On the mean nearest-neighbour distance and surface energy of films with (010) faces

Calculations with MACE-MPA-0 in MACE 0.3.16 yield the mean nearest-neighbour distance and surface energy of 9 films with (010) faces, which the table collects.

| crystal | crystal structure | film | mean nearest-neighbour distance (Å) | surface energy (J/m²) |
|---|---|---|---|---|
| Fe3Co2Ni(010) | Cmmm | 5.8 Å | 2.43 | 2.259 |
| Ni2Pt(010) | P2_1/m | 6.7 Å | 2.47 | 2.178 |
| Sc2TeS2(010) | Immm | 12.6 Å | 2.60 | 0.305 |
| ZrTiO4(010) | Pc | 9.9 Å | 1.91 | 0.605 |
| Ge2SiN4(010) | P2_1/m | 7.6 Å | 1.74 | 2.007 |
| InAlN2(010) | Pmc2_1 | 11.5 Å | 1.96 | 1.441 |
| FeNiB2(010) | Pmc2_1 | 11.8 Å | 1.93 | 2.289 |
| ZrSi(010) | Cmcm | 5.0 Å | 2.60 | 1.834 |
| ZrTiPb2O6(010) | Amm2 | 16.1 Å | 2.04 | 0.627 |

The table shows no clear relation between surface energy and mean nearest-neighbour distance. Fe3Co2Ni(010) and FeNiB2(010) have nearly the same surface energy, 2.259 J/m² and 2.289 J/m², but clearly different mean nearest-neighbour distance: 2.43 Å against 1.93 Å.